Below are 13 yttrium-doped crystals. We calculated their substitution energy and distance to the site's neighbours with PET-OMat-S, using UPET.

```
crystal  crystal structure                                                              defect  substitution energy (eV)  mean distance to neighbours (Å)
TaSnS4                   –                                    Y-doped, sheet, cell of 36 atoms                     -1.89                           2.7342
Al3InN4              Pm-3m                                           Y-doped, cell of 32 atoms                     -2.91                           2.1878
HfN              rock salt                                           Y-doped, cell of 32 atoms                      0.09                           2.3401
LaAuPb              P6_3mc                                           Y-doped, cell of 24 atoms                      0.31                           3.5192
BaF2              fluorite                                           Y-doped, cell of 24 atoms                      1.31                           2.3617
GdCo5               P6/mmm                                           Y-doped, cell of 36 atoms                     -0.20                           3.0493
HfNbC2                Pmmm  Y-doped, +0.8% biaxial strain in the (100) plane, cell of 32 atoms                      1.67                           2.3578
NdPt2          cubic Laves                                           Y-doped, cell of 24 atoms                     -0.15                           3.2468
ScPt3           Cu3Au type                                           Y-doped, cell of 32 atoms                      0.30                           2.8872
Zr3HfO8              P-4m2                                           Y-doped, cell of 48 atoms                      1.21                           2.2381
In2S3                 R-3c                                           Y-doped, cell of 30 atoms                     -3.66                           2.7330
ZnCdO2                P3m1                                           Y-doped, cell of 36 atoms                     -5.28                           2.1439
ZrMo2          cubic Laves                                           Y-doped, cell of 24 atoms                      0.87                           3.2237
```

Y-doped LaAuPb has the largest distance to the site's neighbours in the table, with 3.5192 Å. Y-doped ZnCdO2 has the smallest distance to the site's neighbours, with 2.1439 Å. We find no clear link between distance to the site's neighbours and substitution energy in this data. Of the crystals listed, 3 contain hafnium. Their distance to the site's neighbours averages 2.3120 Å, against 2.8087 Å for the others. Defect energies here refer to the pure elements as the source and sink of atoms. The defects are neutral.